**Calculated transverse speed of sound and Young's modulus of crystals that contain niobium**

The table holds calculated transverse speed of sound and Young's modulus for 11 crystals that contain niobium. The method was PET-MAD-S 1.6, and the program was UPET. Note the mean atomic mass column. It is taken from the formula, not from the calculations.

| crystal | structure | mean atomic mass (u) | transverse speed of sound (km/s) | Young's modulus (GPa) |
|---|---|---|---|---|
| TiNb2AlC2 | P6_3/mmc | 47 | 4.75 | 329 |
| Ti2NbN3 | Immm | 38 | 4.51 | 336 |
| Nb4AsN3 | C2 | 61 | 4.17 | 350 |
| Zr2TiNbN4 | C2/m | 47 | 4.16 | 311 |
| TaNbVC3 | P-3m1 | 60 | 4.05 | 386 |
| TaNb2C3 | P-6m2 | 67 | 3.63 | 292 |
| Ta4NbMoC6 | Cm | 82 | 3.34 | 350 |
| Nb2Mo3 | I4/mmm | 95 | 2.62 | 170 |
| NbW3 | Ama2 | 161 | 2.56 | 271 |
| Nb3W2 | Fmmm | 129 | 2.15 | 153 |
| NbCu2Ir | P4/mmm | 103 | 1.94 | 126 |

The Young's modulus ranges from 126 GPa for NbCu2Ir to 386 GPa for TaNbVC3. The Young's modulus and the transverse speed of sound mostly rise together. A crystal with a higher Young's modulus usually has a higher transverse speed of sound. TaNbVC3 has a higher Young's modulus than TiNb2AlC2 (386 GPa against 329 GPa). Yet its transverse speed of sound is lower: 4.05 km/s against 4.75 km/s. The mean Young's modulus is 339 GPa for the 4 crystals that contain carbon. For the others it is 245 GPa.